### Formation energies of crystals of space group I4/mmm that contain nitrogen

For 12 crystals of space group I4/mmm that contain nitrogen, the formation energies listed here come from calculations with PBE, carried out in SIESTA. Unlike the other columns, the mean atomic mass needs no calculation of this kind, since it comes straight from the formula.

```
crystal,mean atomic mass (u),formation energy (eV/atom)
ZrTi3N4,36.4,-1.904
Y2Sc3N5,38.3,-2.048
Sc2InN3,41.1,-1.375
Zr2AlN3,41.9,-1.612
Sc3In2N5,43.5,-1.190
Y2ScGaN4,43.6,-1.386
YScIn2N4,52.4,-0.916
BaN2,55.1,-0.749
Zr2HfN3,67.2,-1.946
Hf3Ti2N5,70.1,-1.898
Hf2TiN3,74.5,-1.915
Lu2InN3,84.5,-1.297
```

Knowing the mean atomic mass of a crystal here says little about its formation energy, as the two do not follow each other in any clear way.